Minimum direct gap and volume per atom of crystals of three elements from calculation

Calculated minimum direct gap and volume per atom of 11 crystals of three elements are collected in the table. All values were obtained with LDA in CP2K.

```
crystal	structure	minimum direct gap (eV)	volume per atom (Å³)
Zn4HgTe5	R3m	0.56	28.596
Al4Sb3P	Pmm2	0.65	26.029
GeSnS4	P2/m	0.86	19.980
Ga8As5P3	Amm2	0.87	21.228
VCoSi	half-Heusler	0.96	12.542
Al3Ga2Sb5	C2	1.05	28.145
Sc2AlN3	C2/m	1.15	9.991
Ga3InP4	P-4m2	1.23	20.935
NaAlO2	P6_3/mmc	1.84	10.759
AlB2N3	I-4m2	3.59	7.090
Mg5ZnO6	Cmmm	3.86	9.295
```

The volume per atom is largest for Zn4HgTe5 (28.596 Å³) and smallest for AlB2N3 (7.090 Å³). Crystals with a larger volume per atom tend to have a smaller minimum direct gap. Al3Ga2Sb5 departs from this trend. Its volume per atom is larger than that of GeSnS4 (28.145 Å³ against 19.980 Å³), yet its minimum direct gap is larger (1.05 eV against 0.86 eV). A second exception is found for Ga3InP4 and VCoSi. Ga3InP4 has the larger volume per atom of the two (20.935 Å³ against 12.542 Å³), yet its minimum direct gap is larger than that of VCoSi (1.23 eV against 0.96 eV). The 3 crystals that contain gallium have a mean volume per atom of 23.436 Å³, compared with 15.535 Å³ for the others.